Computed mean nearest-neighbour distance and maximum zone-centre phonon frequency without LO shift: crystals that contain yttrium

The table lists the mean nearest-neighbour distance and maximum zone-centre phonon frequency without LO shift of 9 crystals that contain yttrium, as calculated with PET-OMat-S in UPET 0.3.1. The mean atomic mass column is obtained from the formula alone, not from the calculations.

| crystal | structure | mean atomic mass (u) | mean nearest-neighbour distance (Å) | max. phonon at Γ, no LO shift (cm⁻¹) |
|---|---|---|---|---|
| YNi2GeB2 | I4/mmm | 50.09 | 2.18 | 522.44 |
| YTi2Si2 | P-3m1 | 48.16 | 2.63 | 335.76 |
| YInN2 | P3m1 | 57.94 | 2.21 | 519.72 |
| Y2Sc2AlN5 | Cm | 36.47 | 2.16 | 591.00 |
| LaYCo6Sn4 | P6/mmm | 88.02 | 2.66 | 280.77 |
| Y2AlRuO6 | Fm-3m | 40.19 | 2.02 | 867.17 |
| La2YScO6 | P4/mmm | 50.77 | 2.24 | 736.83 |
| YV3O6 | R3 | 33.77 | 2.05 | 622.32 |
| YScB2N4 | P2/m | 26.44 | 1.86 | 820.64 |

Crystals with a higher maximum zone-centre phonon frequency without LO shift tend to have a smaller mean nearest-neighbour distance. An exception is found for La2YScO6 and YNi2GeB2: the maximum zone-centre phonon frequency without LO shift of La2YScO6 is higher (736.83 cm⁻¹ against 522.44 cm⁻¹), yet its mean nearest-neighbour distance is larger (2.24 Å against 2.18 Å). The mean maximum zone-centre phonon frequency without LO shift is 742.11 cm⁻¹ for the 3 crystals that contain oxygen and 511.72 cm⁻¹ for all others. The maximum zone-centre phonon frequency without LO shift of Y2AlRuO6, 867.17 cm⁻¹, is the highest value in the table. At the other end, 280.77 cm⁻¹ is obtained for LaYCo6Sn4. These results do not indicate which of the crystals can be made. Some of them have so far existed only on paper.